This table gives calculated values of the band gaps for 6 crystals of space group I-42d. The calculations used MGGAC as implemented in VASP 6.6.1. The crystal structures had been relaxed with r2SCAN before these calculations. The mean atomic mass requires no calculation beyond the formula, so it is not a computed result.

```
crystal  mean atomic mass (u)  band gap (eV)
Sn3Pb                     141           0.00
SnPb3                     185           0.00
CuInS2                     61           0.65
ZnSiSb2                    84           1.26
ZnSiAs2                    61           1.85
AlCuS2                     39           2.42
```

There is a tendency for the band gap to be smaller where the mean atomic mass is higher. ZnSiSb2 and CuInS2 go against this tendency. The mean atomic mass of ZnSiSb2 is higher (84 u against 61 u), while its band gap is larger: 1.26 eV against 0.65 eV.